For 19 single layers, work function and density of states near the Fermi level were calculated with rev-vdW-DF2, using CP2K. The results are collected below. The crystal structures had been relaxed with PBE+D3(BJ) before these calculations.

```
crystal     work function (eV)  DOS within 0.2 eV of the Fermi level (states/eV per atom)
NbS2                     6.224                                                       0.86
TaSe2                    5.540                                                       0.81
AlPd4RuI2                4.736                                                       0.78
TaS2                     6.096                                                       0.75
NbWTe4                   5.040                                                       0.65
NbWSe4                   5.468                                                       0.60
NbIN                     3.812                                                       0.55
ReMoS4                   4.642                                                       0.50
TaSeS                    5.017                                                       0.48
TaMoS4                   6.159                                                       0.46
ReMoSe4                  4.412                                                       0.42
NbW2S6                   5.951                                                       0.36
NbWMoS6                  5.919                                                       0.34
ZrHf2TaSe8               5.204                                                       0.31
NbWMo2S8                 5.921                                                       0.29
WMo3Te7Se                4.423                                                       0.28
MoTe2                    4.483                                                       0.26
WMoTe4                   3.736                                                       0.18
HfTaSn2S8                6.027                                                       0.14
```

Compared crystal by crystal, work function and density of states near the Fermi level follow no recognizable pattern. Averaged over the 8 crystals that contain molybdenum, the density of states near the Fermi level is 0.34 states/eV per atom. For the remaining crystals it is 0.57 states/eV per atom.